### Results for point defects in crystals that contain titanium: density of states near the Fermi level and substitution energy

We calculated the density of states near the Fermi level and substitution energy of 12 point defects in crystals that contain titanium with r2SCAN, using GPAW. The results are collected in the table.

```
crystal	crystal structure	defect	DOS within 0.4 eV of the Fermi level (states/eV per atom)	substitution energy (eV)
Ti4Co7Ge6	Im-3m	Al-doped, cell of 34 atoms	0.667	-0.1
KTiPBr2	P-6m2	Sn-doped, cell of 35 atoms	0.162	0.7
Ti8C5	R-3m	B-doped, cell of 26 atoms	0.514	1.3
TiAl6W	C2/m	Ga-doped, cell of 24 atoms	0.235	0.1
TiCrB4	P6/mmm	Hf-doped, cell of 24 atoms	0.309	0.5
HfTiW2O8	Cmmm	F-doped, cell of 24 atoms	0.307	-0.3
TiTa2MoC2	P3m1	W-doped, cell of 24 atoms	0.359	0.6
HfTiC2	R-3m	N-doped, cell of 28 atoms	0.139	-2.2
TiAl6Mo	C2/m	Zn-doped, cell of 24 atoms	0.269	0.3
Ti8N5	P-4m2	F-doped, cell of 26 atoms	0.596	0.5
HfTi2CN2	I4/mmm	Se-doped, cell of 30 atoms	0.354	3.5
TiNbIr2O8	Cmmm	N-doped, cell of 24 atoms	0.229	2.7
```

The density of states near the Fermi level was highest for Al-doped Ti4Co7Ge6 (0.667 states/eV per atom) and lowest for N-doped HfTiC2 (0.139 states/eV per atom). Sorting the crystals by density of states near the Fermi level did not bring the substitution energy into any clear order. The density of states near the Fermi level hardly separated W-doped TiTa2MoC2 (0.359 states/eV per atom) from Se-doped HfTi2CN2 (0.354 states/eV per atom). The substitution energy did: 0.6 eV for W-doped TiTa2MoC2, 3.5 eV for Se-doped HfTi2CN2.

We considered neutral defects only, with energies given for exchange of atoms with the pure elements.